On the density, maximum atomic spin moment and mean nearest-neighbour distance of crystals of four elements

Below are the density, maximum atomic spin moment and mean nearest-neighbour distance of 8 crystals of four elements. All values were calculated with PBEsol in VASP.

| crystal | structure | density (g/cm³) | max. spin moment of an atom (μB) | mean nearest-neighbour distance (Å) |
|---|---|---|---|---|
| NiPt2RuSi4 | Pm | 9.954 | 0.2 | 2.381 |
| Ti2TaRuO8 | Immm | 6.524 | 0.6 | 1.962 |
| ZrHfV2O8 | P422 | 6.770 | 0.9 | 1.883 |
| V3Mn3SnPb | P-6m2 | 9.249 | 1.3 | 2.522 |
| TaCrCN | R3m | 10.983 | 2.0 | 2.080 |
| ZrTiCr2N4 | P2/m | 6.543 | 2.2 | 2.082 |
| FeCoNi5Pt | Immm | 11.202 | 2.9 | 2.502 |
| LiMnPO4 | Pnma | 3.497 | 4.5 | 1.708 |

On the whole, the mean nearest-neighbour distance rose with the density, though not in every case. TaCrCN and V3Mn3SnPb went against this. TaCrCN had the higher density, 10.983 g/cm³ against 9.249 g/cm³, but its mean nearest-neighbour distance, 2.080 Å, was smaller than the 2.522 Å of V3Mn3SnPb. Of all entries, the density was highest for FeCoNi5Pt (11.202 g/cm³) and lowest for LiMnPO4 (3.497 g/cm³). Across the table, the 3 crystals that contain oxygen had a mean density of 5.597 g/cm³, and the others one of 9.586 g/cm³.